For 8 sheets that contain germanium, the minimum direct gap, ionisation energy and electron affinity below were computed with HSE06 using VASP 6.6.1. The geometries come from an earlier relaxation with PBE.

| crystal | minimum direct gap (eV) | ionisation energy (eV) | electron affinity (eV) |
|---|---|---|---|
| GeO2 | 5.0 | 9.841 | 4.969 |
| GeBrN | 2.6 | 7.264 | 4.641 |
| Sc2Ge2S5 | 1.5 | 6.331 | 4.828 |
| Sc2GeTe4 | 1.8 | 5.690 | 4.158 |
| GeSe2 | 1.8 | 5.641 | 4.100 |
| GePbO2 | 3.7 | 5.162 | 1.913 |
| Ge2SeS | 2.0 | 4.989 | 3.081 |
| BaGeO2 | 2.8 | 3.545 | 0.941 |

These data show no clear trend of electron affinity with minimum direct gap. Of all entries, GeO2 has the largest minimum direct gap, at 5.0 eV, while Sc2Ge2S5 has the smallest, at 1.5 eV. Averaged over the 3 crystals that contain oxygen, the minimum direct gap is 3.8 eV, against 1.9 eV for the remainder.